Listed: density of states near the Fermi level and degree of spin polarisation near the Fermi level of 11 crystals that contain germanium. All values were calculated with LDA in VASP.

```
crystal  structure  DOS within 0.2 eV of the Fermi level (states/eV per atom)  degree of spin polarisation (%)
NbMnGe       P-62m                                                      0.791                             17.1
MnCrGe2    Heusler                                                      0.842                             22.4
MnGe         P2_13                                                      0.861                             29.0
VGeSnC        P3m1                                                      0.924                             28.2
Co3Ge2       P-6m2                                                      1.058                             28.0
Fe3Ge     P6_3/mmc                                                      1.384                             24.9
Ce2SiGe     Pmn2_1                                                      2.929                             36.8
SmAlGe      I4_1md                                                      3.647                             90.6
TmAgGe       P-62m                                                      3.932                             88.8
PrAlGe      I4_1md                                                      4.045                             91.2
NdAlGe      I4_1md                                                      4.061                             91.8
```

A tendency is seen for the density of states near the Fermi level to be higher in crystals whose degree of spin polarisation near the Fermi level is higher. MnGe and Fe3Ge run against this. MnGe has the higher degree of spin polarisation near the Fermi level (29.0 % against 24.9 %), but its density of states near the Fermi level, 0.861 states/eV per atom, is lower than the 1.384 states/eV per atom of Fe3Ge. Degree of spin polarisation near the Fermi level: maximum for NdAlGe (91.8 %), minimum for NbMnGe (17.1 %). The 3 crystals that contain aluminium have a mean degree of spin polarisation near the Fermi level of 91.2 %, the others one of 34.4 %.